This table holds calculated electron affinity, ionisation energy and net spin moment per atom for 11 single layers. The method was r2SCAN, and the program GPAW. The crystal structures had been relaxed beforehand with a different method, PBEsol.

```
crystal    electron affinity (eV)  ionisation energy (eV)  net moment per atom (μB)
VCrCl6                      5.812                     6.6                      0.62
IrRuCl6                     5.780                     6.2                      0.12
VCrI6                       5.384                     5.8                      0.62
TiCl3                       5.166                     5.5                      0.25
CrCl3                       4.642                     7.3                      0.75
CrBr2Cl                     4.618                     6.9                      0.75
MnBi2S4                     4.480                     5.8                      0.71
AlFeP2S6                    3.801                     4.4                      0.30
MnI2                        3.767                     5.7                      1.67
MnCdCl4                     3.710                     6.8                      0.83
MnPbI2Cl2                   3.358                     6.3                      0.83
```

Among these crystals the electron affinity is largest for VCrCl6 (5.812 eV) and smallest for MnPbI2Cl2 (3.358 eV). The data indicate that a smaller net spin moment per atom is usually found alongside a larger electron affinity. An exception is found in CrCl3 and AlFeP2S6: the electron affinity of CrCl3 is larger (4.642 eV against 3.801 eV), but its net spin moment per atom of 0.75 μB is larger than the 0.30 μB of AlFeP2S6. With an electron affinity of 3.767 eV, MnI2 is close to MnCdCl4 (3.710 eV). The net spin moment per atom of the two is nonetheless quite different, 1.67 μB for MnI2 and 0.83 μB for MnCdCl4.